## The densities of states near the Fermi level of crystals that contain vanadium

For 19 crystals that contain vanadium, the densities of states near the Fermi level were calculated with LDA using FLEUR, and the results are gathered in the following table. Structural relaxation had been performed earlier with r2SCAN, and the resulting crystal structures were used as they were. The mean atomic mass listed in the table is not a result of the calculations but follows directly from the chemical formula.

| crystal | structure | mean atomic mass (u) | DOS within 0.2 eV of the Fermi level (states/eV per atom) |
|---|---|---|---|
| NbVO4 | I-4m2 | 35 | 0.609 |
| HfTaVN3 | P3m1 | 75 | 0.592 |
| VMo2Si5Ge | Cm | 51 | 0.347 |
| VO2 | rutile | 28 | 0.661 |
| NbVN2 | Pmm2 | 43 | 0.143 |
| VWCN | R3m | 65 | 0.440 |
| VWCO | R3m | 66 | 0.536 |
| Ti2VSi4Ge2 | C222 | 45 | 0.360 |
| TiTaV2Si4 | Pmm2 | 55 | 0.513 |
| NbV3C4 | Cmmm | 37 | 0.500 |
| V3Cr5 | P4/mmm | 52 | 0.612 |
| TiTaVSi6 | P2 | 50 | 0.300 |
| V3Co | Pm-3n | 53 | 0.813 |
| V2InN | P6_3/mmc | 58 | 0.803 |
| HfV2 | cubic Laves | 93 | 2.220 |
| TaVN2 | P4/mmm | 65 | 0.780 |
| V2O3 | R-3c | 30 | 0.662 |
| TiVWC2 | R3m | 61 | 0.457 |
| TiVC2 | P-6m2 | 31 | 0.489 |

For the crystals considered here, knowing the mean atomic mass says little about the density of states near the Fermi level, as no consistent relation between them can be seen. Within this set, HfV2 has the highest density of states near the Fermi level, at 2.220 states/eV per atom, whereas NbVN2 has the lowest density of states near the Fermi level, at 0.143 states/eV per atom.

Whether all of these crystals can be prepared is not something these calculations reveal, and several of them exist so far only on paper.